### The density and volume per atom of crystals that contain sulfur

For 9 crystals that contain sulfur, we calculated the density and volume per atom with AM05, using VASP 6.6.1. The results are collected in the table that follows.

| crystal | density (g/cm³) | volume per atom (Å³) |
|---|---|---|
| ScPS4 (I-4) | 2.4 | 23.80 |
| Zn2SeS (P3m1) | 4.8 | 20.96 |
| Cu2HgSnS4 (I-42m) | 5.7 | 21.05 |
| GeSb2S4 (I-4m2) | 4.7 | 22.56 |
| CoPd3Te2SeS (P3m1) | 8.6 | 17.98 |
| Sn4TeSeS2 (Cmmm) | 5.9 | 26.45 |
| Zn2AlCuS4 (I-42m) | 3.9 | 18.78 |
| GaTlSeS (R3m) | 7.1 | 22.39 |
| MgCu2SnS4 (P-3m1) | 3.7 | 22.36 |

In this table, the volume per atom and the density show no clear relation to each other. Density is nothing more than the mean atomic mass divided by the volume per atom. For masses in u and volumes in Å³, the conversion to g/cm³ is a multiplication by 1.6605. If we separate the 4 crystals that contain selenium from the rest, the mean density comes to 6.6 g/cm³ for that group and 4.1 g/cm³ for the others.